Table of net spin moment per atom, volume per atom and formation energy for crystals of four elements

The net spin moment per atom, volume per atom and formation energy shown for these 15 crystals of four elements come from PBE+U calculations run in VASP. Unlike the other columns, the mean atomic mass follows directly from the formula.

```
crystal     structure  mean atomic mass (u)  net moment per atom (μB)  volume per atom (Å³)  formation energy (eV/atom)
CaVGe2O7         Ama2                 31.66                      0.09                  14.0                      -2.412
Sr3TaMnO7        Aea2                 50.90                      0.33                  14.1                      -3.098
MnCrNiO4         Cmcm                 32.80                      0.71                  12.0                      -1.682
Li3Fe3SbO8       C2/m                 29.21                      0.27                  10.7                      -1.919
RbHfMnF7         Cmcm                 45.19                      0.50                  15.7                      -3.661
YFeTeO6         P-31c                 40.93                      0.56                  12.8                      -2.350
FeHgBO4          Ccc2                 47.32                      0.00                  14.8                      -1.747
SrV2GeO6           Cc                 35.81                      0.40                  13.4                      -2.582
MnCo2B2O6        Pnnm                 26.40                      0.09                  10.0                      -2.123
BaLa2Co2O7       Cmcm                 53.75                      0.00                  13.4                      -2.705
SrFe2Si2O8        P-3                 29.50                      0.00                  15.1                      -2.720
NaMn4SbO7      Cmc2_1                 36.65                      0.00                  13.9                      -1.946
SrCrB2O6          P-1                 25.72                      0.20                  11.4                      -2.760
RbLiVO3          Cmcm                 31.89                      0.17                  15.9                      -2.373
Ba2NiSi2O7   P2_12_12                 41.79                      0.17                  15.6                      -3.048
```

The net spin moment per atom and the volume per atom vary here without a clear connection.

Some of these crystals exist only on paper, and calculations of this kind do not show which of them can be made.